Below are maximum gap near the Fermi level and maximum atomic spin moment of 8 point defects in crystals that contain silicon. None of the values is measured. They were computed in SIESTA 5.4.2 with WC. The structures were relaxed beforehand with r2SCAN.

```
crystal     crystal structure                             defect  max. gap near the Fermi level (eV)  max. spin moment of an atom (μB)
Si2GeO6                    C2         Al-doped, cell of 36 atoms                                 4.6                               0.2
SiC                  wurtzite          V-doped, cell of 36 atoms                                 1.2                               0.9
SnSiO4                 C222_1       Sn vacancy, cell of 23 atoms                                 2.1                               0.9
Si3N4                  P6_3/m         Nb-doped, cell of 42 atoms                                 2.1                               0.7
Cs2SiF6                 Fm-3m  Cu interstitial, cell of 37 atoms                                 2.3                               0.6
Si3Ge3N8                  P-6       Si vacancy, cell of 27 atoms                                 2.3                               0.9
Zn2Si2GeO8               C2/m       Si vacancy, cell of 25 atoms                                 2.4                               0.8
MgSiO3                    R-3         In-doped, cell of 40 atoms                                 4.8                               0.1
```

The trend is negative. A larger maximum atomic spin moment usually comes with a smaller maximum gap near the Fermi level. The trend fails for the Si vacancy in Si3Ge3N8 and Nb-doped Si3N4. By maximum atomic spin moment, the Si vacancy in Si3Ge3N8 is ahead: 0.9 μB against 0.7 μB. By maximum gap near the Fermi level, the result is larger for the Si vacancy in Si3Ge3N8: 2.3 eV against 2.1 eV. The 4 crystals that contain oxygen have a mean maximum gap near the Fermi level of 3.5 eV. The others average 2.0 eV.